Below are calculated values of the density, volume per atom and band gap for 17 crystals of three elements, obtained with r2SCAN in the unnamed code.

\begin{tabular}{lrrr}
\hline
crystal & density (g/cm³) & volume per atom (Å³) & band gap (eV) \\
\hline
KMgF3 (cubic perovskite) & 3.2 & 12.6 & 8.2 \\
CaCdF4 (R-3m) & 4.8 & 13.2 & 5.2 \\
RbSrBr3 (cubic perovskite) & 3.3 & 42.0 & 4.6 \\
Zr3SiO8 (P-43m) & 5.6 & 10.6 & 4.4 \\
AlB2N3 (I-4m2) & 3.4 & 7.3 & 3.8 \\
RbAgBr2 (P4/mmm) & 4.5 & 32.4 & 1.8 \\
CdSiP2 (chalcopyrite) & 4.0 & 21.2 & 1.6 \\
BiTeBr (P3m1) & 6.3 & 36.5 & 1.6 \\
Ga2AsP (P-4m2) & 4.7 & 21.5 & 1.6 \\
TlCdBr3 (cubic perovskite) & 5.7 & 32.6 & 1.5 \\
GaInN2 (Cm) & 6.6 & 13.4 & 0.8 \\
B2BiAs (P-4m2) & 7.5 & 16.9 & 0.5 \\
SrCo2As2 (I4/mmm) & 6.5 & 18.1 & 0.0 \\
ScPt3Sb (Pm-3m) & 10.8 & 23.1 & 0.0 \\
EuCd2Sb2 (P-3m1) & 6.9 & 30.0 & 0.0 \\
LaIn2Rh (Cmcm) & 8.4 & 23.3 & 0.0 \\
FePtH (P4/mmm) & 13.4 & 10.4 & 0.0 \\
\hline
\end{tabular}

The density and the band gap broadly move in opposite directions: a higher density usually comes with a smaller band gap. Zr3SiO8 and CdSiP2 go against this tendency: with a density of 5.6 g/cm³, Zr3SiO8 exceeds CdSiP2 (4.0 g/cm³) in this respect, yet its band gap, 4.4 eV, is larger than that of CdSiP2, 1.6 eV. CaCdF4 and AlB2N3 also go against the tendency: CaCdF4 has the higher density (4.8 g/cm³ against 3.4 g/cm³), yet its band gap is larger than that of AlB2N3 (5.2 eV against 3.8 eV).